### Survey of longitudinal speed of sound, Young's modulus, mean nearest-neighbour distance and Debye temperature across crystals that contain yttrium

For 10 crystals that contain yttrium, the longitudinal speed of sound, Young's modulus, mean nearest-neighbour distance and Debye temperature were calculated with MACE-MPA-0 using MACE 0.3.16, and the results are collected in the table below.

| crystal | structure | longitudinal speed of sound (km/s) | Young's modulus (GPa) | mean nearest-neighbour distance (Å) | elastic Debye temperature (K) |
|---|---|---|---|---|---|
| LuYHg6 | R-3m | 2.3 | 30.2 | 3.09 | 107.05 |
| LaYBr3Cl3 | P-6 | 3.3 | 36.3 | 2.93 | 200.55 |
| YTaNi2Sn2 | R3m | 4.6 | 141.0 | 2.56 | 306.25 |
| Y2GaInS6 | P-6m2 | 4.8 | 44.6 | 2.54 | 238.61 |
| BaYAu2O5 | P4/mmm | 3.9 | 71.7 | 2.25 | 238.33 |
| LuYNb2O8 | P1 | 6.2 | 186.7 | 2.04 | 478.49 |
| LaYNb2O8 | C2 | 5.8 | 126.3 | 1.99 | 410.82 |
| Y3Ta2Al3O14 | C2 | 5.8 | 111.0 | 1.87 | 399.52 |
| YTaGe2O8 | I-4m2 | 6.8 | 199.7 | 1.84 | 508.08 |
| LaY2ScSi4O14 | C2 | 7.0 | 129.2 | 1.75 | 493.76 |

The Debye temperature and the longitudinal speed of sound broadly rise together: entries whose Debye temperature is higher mostly have a longitudinal speed of sound that is higher too. One departure from the trend involves YTaNi2Sn2 and Y2GaInS6. The Debye temperature is 306.25 K for YTaNi2Sn2 and 238.61 K for Y2GaInS6, whereas the longitudinal speed of sound is 4.6 km/s and 4.8 km/s respectively, so the longitudinal speed of sound of YTaNi2Sn2 is lower despite its higher Debye temperature.

A mean Debye temperature of 421.50 K is found for the 6 crystals that contain oxygen, and one of 213.12 K for those that do not. The highest Debye temperature in the table belongs to YTaGe2O8 (508.08 K). The lowest Debye temperature belongs to LuYHg6 (107.05 K).